Formation energy, electron–phonon coupling constant and c-axis phonon-limited resistivity at 300 K of crystals that contain copper

Each row holds one of 7 crystals that contain copper, together with its formation energy, electron–phonon coupling constant and c-axis phonon-limited resistivity at 300 K. The values come from r2SCAN calculations run in the unnamed plane-wave code.

<table>
<tr><th>crystal</th><th>structure</th><th>formation energy (eV/atom)</th><th>electron–phonon coupling λ</th><th>c-axis phonon-limited resistivity at 300 K (μΩ cm)</th></tr>
<tr><td>Cu3Au</td><td>P6_3/mmc</td><td>-0.0358</td><td>0.2</td><td>2.91</td></tr>
<tr><td>Ni3CuSn2</td><td>P6/mmm</td><td>0.0151</td><td>0.1</td><td>3.72</td></tr>
<tr><td>In2Cu2Au</td><td>P3m1</td><td>-0.1129</td><td>0.3</td><td>11.69</td></tr>
<tr><td>Al3NiCuRu</td><td>P4mm</td><td>-0.5844</td><td>0.3</td><td>15.64</td></tr>
<tr><td>ZrCu2Si2</td><td>I4/mmm</td><td>-0.5023</td><td>0.3</td><td>29.36</td></tr>
<tr><td>Ti5Al4Cu</td><td>P4/mmm</td><td>-0.3822</td><td>0.3</td><td>49.61</td></tr>
<tr><td>Ti2Al2Cu2PtIr</td><td>P-4m2</td><td>-0.7546</td><td>0.6</td><td>77.46</td></tr>
</table>

Of all entries, Ni3CuSn2 has the highest formation energy (0.0151 eV/atom) and Ti2Al2Cu2PtIr the lowest (-0.7546 eV/atom). Across the table, a smaller electron–phonon coupling constant is mostly found in crystals whose formation energy is higher.